## Calculated work function and density of states near the Fermi level for films with (010) faces

For 8 films with (010) faces we calculated the work function and density of states near the Fermi level with optB88-vdW in CP2K, and the table collects the results. The geometry of each crystal comes from an earlier relaxation with PBEsol.

```
crystal	crystal structure	film	work function (eV)	DOS within 0.2 eV of the Fermi level (states/eV per atom)
HfTi2CN2(010)	Imm2	6.5 Å	3.282	0.316
Ca2GeSn(010)	–	9 Å, Ca at the surface	3.583	0.658
NbVC(010)	P2_1/m	4.5 Å	3.833	0.874
HfTiNb2C4(010)	C2/m	6.3 Å	4.078	0.491
In2Te(010)	C2/m	10.9 Å	4.290	0.350
Nb2AsP(010)	Imm2	6.8 Å	4.862	0.574
TiIrSi2(010)	Pmc2_1	13.9 Å	4.938	0.635
Pt2SiGe(010)	P2_1/m	3.6 Å	5.034	0.586
```

The density of states near the Fermi level is highest for NbVC(010) (0.874 states/eV per atom) and lowest for HfTi2CN2(010) (0.316 states/eV per atom). Sorting by density of states near the Fermi level tells you little about the work function. The two don't follow each other in any obvious way in this set.